### Calculated lattice parameter a, elastic constant C12 and formation energy of crystals with the fluorite structure

For 11 crystals with the fluorite structure, the lattice parameter a, elastic constant C12 and formation energy were calculated with SevenNet-l3i5 in SevenNet. The values are collected in the following table. The column with the mean atomic mass is derived from the formula and not from any calculation.

```
crystal  mean atomic mass (u)   a (Å)  C12 (GPa)  formation energy (eV/atom)
PtW2                    187.6  6.0727     293.13                       0.660
NiW2                    142.1  5.7718     240.50                       0.680
CoMo2                    83.6  5.7471     210.72                       0.580
NiCu2                    61.9  5.4843     134.77                       0.376
NiSi2                    38.3  5.4353     147.64                      -0.361
CoSi2                    38.4  5.3665     171.60                      -0.494
ZrO2                     41.1  5.1491     118.29                      -3.279
SnO2                     50.2  5.1431      54.91                      -1.395
HfO2                     70.2  5.0758     106.81                      -3.471
TiO2                     26.6  4.8383     112.26                      -2.757
CrH2                     18.0  4.1072     164.62                       0.048
```

Crystals with a higher elastic constant C12 tend to have a higher formation energy as well. One counterexample is CoSi2, whose elastic constant C12 of 171.60 GPa is higher than that of NiCu2 (134.77 GPa). Its formation energy of -0.494 eV/atom is nevertheless lower than the 0.376 eV/atom found for NiCu2. The mean elastic constant C12 is 98.07 GPa among the 4 crystals that contain oxygen and 194.71 GPa among the others.